We calculate the mean nearest-neighbour distance and surface energy of 7 films that contain germanium with r2SCAN, using the unnamed plane-wave code, and collect the results in the table below.

\begin{tabular}{lrrrr}
\hline
crystal & crystal structure & film & mean nearest-neighbour distance (Å) & surface energy (J/m²) \\
\hline
NiGe(100) & Pnma & 10.8 Å & 2.340 & 1.965 \\
Ag2GeTeS2(010) & Imm2 & 11.9 Å & 2.369 & 0.267 \\
NiPd2IrGe2(010) & P2\_1/m & 5.7 Å & 2.408 & 1.651 \\
W2MoSi5Ge(010) & Cm & 9.1 Å & 2.526 & 2.275 \\
YRh2Ge2(100) & I4/mmm & 6.1 Å & 2.536 & 1.775 \\
Hf3CoPd2Ge3(010) & Amm2 & 17.7 Å & 2.565 & 2.107 \\
Sc5GeTe4(110) & I4/m & 12.9 Å & 2.760 & 0.541 \\
\hline
\end{tabular}

The largest value of the mean nearest-neighbour distance belongs to Sc5GeTe4(110) (2.760 Å) and the smallest to NiGe(100) (2.340 Å). The surface energy does not follow the mean nearest-neighbour distance in any clear way across these crystals.